Here we look at 13 crystals that contain tungsten. Their densities of states near the Fermi level were calculated with LDA in Quantum ESPRESSO and are given in the table. The crystal structures had been relaxed with r2SCAN before these calculations. The column with the mean atomic mass needs no calculation, since the formula fixes it.

| crystal | mean atomic mass (u) | DOS within 0.2 eV of the Fermi level (states/eV per atom) |
|---|---|---|
| PtRu2W (Amm2) | 145.3 | 0.784 |
| W2Mo3 (I4/mmm) | 131.1 | 0.565 |
| InW6Sn (Pm-3) | 167.1 | 0.547 |
| W2N (P-31m) | 127.2 | 0.542 |
| Ta2WMoP4 (Pmm2) | 95.7 | 0.445 |
| WCS (C2/m) | 76.0 | 0.418 |
| WAs2 (C2/m) | 111.2 | 0.397 |
| BaWO3 (cubic perovskite) | 73.8 | 0.342 |
| TiWO4 (I-4m2) | 49.3 | 0.321 |
| Ta3W3N4 (P4mm) | 115.0 | 0.287 |
| TiAl6W (C2/m) | 49.2 | 0.246 |
| HfW2Si6 (C2/m) | 79.4 | 0.223 |
| CdWN2 (P6_3/mmc) | 81.1 | 0.115 |

On the whole, the mean atomic mass goes up with the density of states near the Fermi level: where the density of states near the Fermi level is higher, the mean atomic mass tends to be higher too. WCS and Ta3W3N4 go against this. Although WCS has the higher density of states near the Fermi level of the two, 0.418 states/eV per atom against 0.287 states/eV per atom, its mean atomic mass is lower, 76.0 u against 115.0 u. PtRu2W has the highest density of states near the Fermi level here, 0.784 states/eV per atom, while CdWN2 has the lowest density of states near the Fermi level, 0.115 states/eV per atom.